### Calculated band gaps for crystals of space group Pm that contain sulfur

The table lists the band gaps of 8 crystals of space group Pm that contain sulfur, calculated with LDA in GPAW. These calculations started from structures that had already been relaxed with rev-vdW-DF2. The mean atomic mass required no calculation. It was determined from the formula of each crystal.

```
crystal,band gap (eV),mean atomic mass (u)
Ge2Sn2TeSeS2,0.394,81.7
Fe6Se5S,0.000,63.5
Pt4Te6SeS,0.000,138.1
Pb8Te2Se3S3,0.305,140.4
Ge8Te2Se3S3,0.309,73.1
Ge2Sn2TeSe2S,0.290,87.5
Pt2Se3S,0.000,109.9
Sn8Te2Se3S3,0.344,96.1
```

For Ge8Te2Se3S3 0.309 eV, Sn8Te2Se3S3 0.344 eV, Pb8Te2Se3S3 0.305 eV, in which one element moved down its group, the band gap did not follow a single direction. No clear relation between mean atomic mass and band gap was seen in this table. Averaged over the 3 crystals that contain tin, the band gap was 0.343 eV. For the remaining crystals the mean was 0.123 eV.